The table below lists the electron affinity, minimum direct gap and ionisation energy of 9 films with (110) faces, as they were calculated with HSE06@PBE in GPAW. The atomic positions and cells had been relaxed with PBE before the present calculations were made.

| crystal | crystal structure | film | electron affinity (eV) | minimum direct gap (eV) | ionisation energy (eV) |
|---|---|---|---|---|---|
| CsKF2(110) | P4/mmm | 11.7 Å | 0.66 | 6.277 | 6.937 |
| ZnBeO2(110) | I-42d | 4.6 Å | 3.26 | 4.480 | 7.651 |
| MgO(110) | rock salt | 10.5 Å | 2.38 | 3.623 | 6.004 |
| ZnS(110) | zinc blende | 5.8 Å | 3.35 | 3.528 | 6.874 |
| NbNO(110) | I4_1md | 5.6 Å | 3.84 | 3.329 | 7.168 |
| AlAs(110) | zinc blende | 16.2 Å | 4.05 | 2.251 | 5.730 |
| Ca3BN3(110) | P4/mmm | 10.1 Å | 1.79 | 1.786 | 3.563 |
| MgSe(110) | rock salt | 9.7 Å | 3.78 | 1.647 | 5.423 |
| MgGeP2(110) | I-42d | 6.2 Å | 4.51 | 1.256 | 5.767 |

The values of the minimum direct gap spanned the range between MgGeP2(110), with 1.256 eV, and CsKF2(110), with 6.277 eV. Crystals with a larger minimum direct gap tended to have a higher ionisation energy as well. One exception was MgO(110): its minimum direct gap was larger than that of NbNO(110) (3.623 eV against 3.329 eV), yet its ionisation energy, 6.004 eV, was lower than the 7.168 eV of NbNO(110). The 3 crystals that contain magnesium had a mean minimum direct gap of 2.175 eV, the others one of 3.609 eV.